A comparison of crystals of four elements by longitudinal speed of sound, density and transverse speed of sound

I used UPET 0.3.1 with PET-OMat-S to calculate the longitudinal speed of sound, density and transverse speed of sound for 9 crystals of four elements. The table gives the values I obtained.

<table>
<tr><th>crystal</th><th>structure</th><th>longitudinal speed of sound (km/s)</th><th>density (g/cm³)</th><th>transverse speed of sound (km/s)</th></tr>
<tr><td>Ag2As2PBr</td><td>Pmn2_1</td><td>3.043</td><td>5.1</td><td>1.259</td></tr>
<tr><td>InAgSeS</td><td>Cc</td><td>3.621</td><td>5.1</td><td>1.723</td></tr>
<tr><td>CdSnTeS</td><td>P4/mmm</td><td>3.634</td><td>6.0</td><td>1.970</td></tr>
<tr><td>Ti4Al3CoCu8</td><td>P4/mmm</td><td>5.254</td><td>6.4</td><td>2.423</td></tr>
<tr><td>ZrTaW2Si8</td><td>C222</td><td>6.393</td><td>8.2</td><td>3.788</td></tr>
<tr><td>Mn4FeRh7Si4</td><td>P-43m</td><td>5.747</td><td>8.8</td><td>2.630</td></tr>
<tr><td>Fe8Co4NiPd3</td><td>Pmm2</td><td>4.057</td><td>8.9</td><td>1.860</td></tr>
<tr><td>Mn2Ni3Pd2Pt</td><td>Pmm2</td><td>4.834</td><td>10.9</td><td>2.628</td></tr>
<tr><td>HfTaCrN3</td><td>P3m1</td><td>5.905</td><td>12.2</td><td>3.148</td></tr>
</table>

In general I found that a higher longitudinal speed of sound goes together with a higher density, but not in every case. I noticed at least one case that does not fit. With 6.393 km/s, the longitudinal speed of sound of ZrTaW2Si8 is higher than the 4.834 km/s of Mn2Ni3Pd2Pt, but the density of ZrTaW2Si8 is lower, at 8.2 g/cm³ against 10.9 g/cm³.